Calculation of work function and density of states near the Fermi level for films with (001) faces

Listed below are the work function and density of states near the Fermi level of 9 films with (001) faces. All values were calculated at the RPBE level, with GPAW 26.7.0 used throughout. The calculations were based on structures relaxed in advance with PBE.

| crystal | crystal structure | film | work function (eV) | DOS within 0.2 eV of the Fermi level (states/eV per atom) |
|---|---|---|---|---|
| Fe2NiPt3(001) | P2/m | 6.6 Å | 4.9 | 1.1 |
| Li3Mg2(001) | C2/m | 8.9 Å | 3.0 | 0.5 |
| NiSi(001) | Pnma | 14.1 Å | 4.4 | 0.4 |
| TiN(001) | rock salt | 6.4 Å | 2.7 | 0.4 |
| MgPb(001) | C2/m | 16.1 Å | 3.8 | 0.4 |
| PtSi(001) | Pnma | 14.9 Å | 4.7 | 0.4 |
| Al9Ir2(001) | P2_1/c | 13.1 Å | 4.3 | 0.3 |
| HfC(001) | rock salt | 9.3 Å | 3.9 | 0.2 |
| YBi(001) | rock salt | 12.7 Å | 3.9 | 0.1 |

Within this table, the density of states near the Fermi level shows no recognisable trend with the work function.